Calculated density of states near the Fermi level and substitution energy for gallium-doped crystals

Listed below are the density of states near the Fermi level and substitution energy of 15 gallium-doped crystals. All values were calculated with PBEsol using SIESTA 5.4.2.

| crystal | crystal structure | defect | DOS within 0.4 eV of the Fermi level (states/eV per atom) | substitution energy (eV) |
|---|---|---|---|---|
| Sr2Ni2SiGe | Pmm2 | Ga-doped, cell of 24 atoms | 0.79 | 0.5 |
| MnO2 | P4_2/mnm | Ga-doped, cell of 24 atoms | 0.28 | 1.0 |
| CaBe2Ge2 | P4/nmm | Ga-doped, cell of 30 atoms | 0.17 | 0.6 |
| Rh2Sn | Pnma | Ga-doped, cell of 24 atoms | 0.74 | −0.2 |
| Si3C | P-4m2 | Ga-doped, +1.2% biaxial strain in the (001) plane, cell of 32 atoms | 0.18 | 0.3 |
| FeCu2GeS4 | I-42m | Ga-doped, cell of 32 atoms | 0.37 | −0.9 |
| TaNbAl6 | C2/m | Ga-doped, cell of 24 atoms | 0.17 | 0.0 |
| Ba2LaTaCu2O8 | P4/mmm | Ga-doped, cell of 28 atoms | 0.10 | −2.6 |
| NbAl12 | Im-3 | Ga-doped, cell of 26 atoms | 0.46 | 0.0 |
| Cr2CoO4 | spinel | Ga-doped, cell of 28 atoms | 0.32 | −2.0 |
| CoSi2 | I4/mmm | Ga-doped, +1% biaxial strain in the (001) plane, cell of 24 atoms | 0.40 | 0.8 |
| Ge2SnC | R3m | Ga-doped, cell of 28 atoms | 0.10 | 0.1 |
| NaAlSi | P4/nmm | Ga-doped, +0.75% biaxial strain in the (001) plane, cell of 24 atoms | 0.16 | 0.2 |
| CaSi | Cmcm | Ga-doped, cell of 32 atoms | 0.41 | 0.1 |
| Cd2SnSeS2 | I4mm | Ga-doped, cell of 30 atoms | 0.12 | −0.1 |

No systematic connection between the substitution energy and the density of states near the Fermi level can be made out from the values listed. With atoms exchanged with the pure elements as reference, the energies of the neutral defects are given.